**Minimum optical phonon frequency and maximum zone-centre phonon frequency without LO shift of crystals that contain vanadium**

The table lists the minimum optical phonon frequency and maximum zone-centre phonon frequency without LO shift of 15 crystals that contain vanadium. All values were calculated with PET-OMat-S in UPET.

```
crystal	structure	min. optical phonon at Γ (cm⁻¹)	max. phonon at Γ, no LO shift (cm⁻¹)
V2Ir9W	R3m	94.32	252.3
NbV2Zn	Ama2	93.85	261.4
KVS2	R3m	106.90	292.9
Ta2NbVGe2	P3m1	-66.47	293.5
V2CoNiSi2	R3m	152.75	368.0
TaVSi4	P6_222	84.32	424.6
VRuSi	P-62m	47.44	472.4
V5SnN6	C2/m	-190.29	621.8
Zr5VC4	P-3m1	-34.01	625.9
TaV2C2	P6_3/mmc	-68.91	644.4
VMnB	Fmmm	-187.07	669.3
Li2VO3	Cc	156.68	693.0
V3CN2	Immm	129.43	698.9
HfV3C4	C2/m	133.24	720.7
V2Cu2O7	C2/m	35.48	881.0
```

At 156.68 cm⁻¹, the minimum optical phonon frequency of Li2VO3 is the highest in the set. At -190.29 cm⁻¹, that of V5SnN6 is the lowest. The table shows no clear relation between the minimum optical phonon frequency and the maximum zone-centre phonon frequency without LO shift.

Where a frequency in the table is negative, it should be read as imaginary. The structure is then not stable in this form.